What we had here were 8 films with (110) faces, and for each of them we calculated the ionisation energy, electron affinity and minimum direct gap with PBE+D3, using SIESTA 5.4.2.

```
crystal        crystal structure                     film  ionisation energy (eV)  electron affinity (eV)  minimum direct gap (eV)
Zn5Se3S2(110)                  –   10 Å, S at the surface                    5.72                    3.78                    1.945
H4BrN(110)                 P-43m                    5.6 Å                    5.64                    1.49                    4.146
CdS(110)             zinc blende                    6.2 Å                    5.71                    3.79                    1.917
ZnSe(110)                      –  10 Å, Se at the surface                    5.69                    3.77                    1.919
AlN(110)             zinc blende                    9.3 Å                    5.72                    3.06                    2.968
InSb(110)            zinc blende                    7.0 Å                    4.43                    4.08                    0.845
Zn5Se3O2(110)                  –   10 Å, O at the surface                    5.01                    4.45                    0.553
CdO(110)             zinc blende                    7.3 Å                    5.59                    4.84                    0.758
```

On the whole, ionisation energy and minimum direct gap moved together here. Where the ionisation energy was higher, the minimum direct gap was mostly larger. One exception was Zn5Se3S2(110) against H4BrN(110). Zn5Se3S2(110) had the higher ionisation energy (5.72 eV against 5.64 eV), yet its minimum direct gap was smaller, 1.945 eV against 4.146 eV. With almost equal ionisation energies (5.64 eV for H4BrN(110), 5.59 eV for CdO(110)), the two still differed clearly in minimum direct gap, 4.146 eV against 0.758 eV.